The table lists the density, mean nearest-neighbour distance and net spin moment per atom of 11 crystals that contain sulfur, calculated with PBEsol in the unnamed code.

| crystal | density (g/cm³) | mean nearest-neighbour distance (Å) | net moment per atom (μB) |
|---|---|---|---|
| Gd4BiSbS4 (P4/mmm) | 6.8 | 2.85 | 2.771 |
| MnFeSeS (R3m) | 6.4 | 2.34 | 1.245 |
| Cr4InAuS8 (F-43m) | 5.0 | 2.38 | 0.851 |
| La2VFeS6 (Fm-3m) | 5.1 | 2.44 | 0.358 |
| PaS2 (fluorite) | 7.5 | 2.77 | 0.326 |
| Pa4S7O (P-43m) | 7.8 | 2.68 | 0.320 |
| Ta4MnS8 (P6_3/mmc) | 7.7 | 2.42 | 0.264 |
| Ba4Co2Cu4SeS3O4 (Amm2) | 6.4 | 2.30 | 0.214 |
| MnHg2S3 (I-4m2) | 6.6 | 2.44 | 0.000 |
| Sr2CrHgS4 (P4/mmm) | 4.3 | 2.48 | 0.000 |
| Ca3VS4 (Pm-3m) | 3.0 | 2.73 | 0.000 |

The values showed no evident connection between density and net spin moment per atom.